## A look at change in volume per atom and distance to the site's neighbours in phosphorus-doped crystals

The table below gathers 11 phosphorus-doped crystals and gives their change in volume per atom and distance to the site's neighbours, all calculated with SevenNet-l3i5 in SevenNet.

| crystal | crystal structure | defect | change in volume (%) | mean distance to neighbours (Å) |
|---|---|---|---|---|
| Cd5Te4S | R3m | P-doped, cell of 30 atoms | -1.812 | 2.5325 |
| Si3Ge5 | Cm | P-doped, cell of 32 atoms | -0.674 | 2.4179 |
| MgTa2O6 | Pmn2_1 | P-doped, cell of 36 atoms | 2.126 | 2.3977 |
| CdCu2SnS4 | I-42m | P-doped, cell of 32 atoms | 0.183 | 2.3919 |
| Mg2Zn2SeS3 | P3m1 | P-doped, cell of 32 atoms | -0.351 | 2.3279 |
| TiZnO3 | R3c | P-doped, cell of 40 atoms | 3.701 | 2.3136 |
| ScAlO3 | R32 | P-doped, cell of 40 atoms | 4.801 | 2.3060 |
| Mg3Zn2O5 | R-3m | P-doped, cell of 40 atoms | 3.725 | 2.3018 |
| KLaTa2O6 | P4/mmm | P-doped, cell of 30 atoms | 4.081 | 2.2603 |
| NaS | P6_3/mmc | P-doped, +1% biaxial strain in the (0001) plane, cell of 32 atoms | 0.948 | 2.1333 |
| LaB5C | P4mm | P-doped, cell of 28 atoms | 3.129 | 1.8686 |

- At one end of the range stands P-doped Cd5Te4S, whose distance to the site's neighbours of 2.5325 Å is the largest here. At the other end is P-doped LaB5C, with 1.8686 Å.
- In most cases, the crystals with the larger change in volume per atom turn out to be the ones with the smaller distance to the site's neighbours.
- The trend does not always hold. P-doped ScAlO3 has a larger change in volume per atom than P-doped LaB5C (4.801 % against 3.129 %), yet its distance to the site's neighbours is larger: 2.3060 Å compared with 1.8686 Å.